**Calculated work function, mean nearest-neighbour distance and density of states near the Fermi level for films that contain zirconium**

This table gathers the work function, mean nearest-neighbour distance and density of states near the Fermi level of 10 films that contain zirconium, all computed at the PBEsol level with VASP.

```
crystal           crystal structure                     film  work function (eV)  mean nearest-neighbour distance (Å)  DOS within 0.2 eV of the Fermi level (states/eV per atom)
ZrHfN2(11-20)                 P-6m2                    9.4 Å                3.85                               2.1693                                                      0.510
Zr5Hf3Ga2(11-20)                  –   8 Å, Ga at the surface                3.60                               2.9334                                                      1.362
Zr3PbSb2(001)                     –   8 Å, Pb at the surface                3.89                               2.9061                                                      0.843
Zr2CN(11-20)                   R-3m                    8.2 Å                3.13                               2.2035                                                      0.265
ZrTiN2(10-10)                  R-3m                    5.4 Å                3.82                               1.9857                                                      0.569
ZrTe(10-10)               NiAs type                   12.8 Å                3.73                               2.8351                                                      0.666
ZrNb(001)                    P2_1/m                   11.3 Å                3.44                               2.7762                                                      1.354
Zr3Nb(10-10)                      –  11 Å, Nb at the surface                4.29                               2.9008                                                      1.619
ZrTaN2(10-10)                 P-3m1                   10.4 Å                4.06                               2.1703                                                      0.469
ZrHfCN(11-20)                  P3m1                    4.8 Å                3.48                               2.1186                                                      0.592
```

Of all the entries, Zr3Nb(10-10) shows the largest work function and Zr2CN(11-20) the smallest: 4.29 eV against 3.13 eV. Knowing the work function of one of these crystals says little about its density of states near the Fermi level. Similar work functions of 3.44 eV and 3.48 eV conceal a clear difference in density of states near the Fermi level between ZrNb(001) and ZrHfCN(11-20): 1.354 states/eV per atom compared with 0.592 states/eV per atom.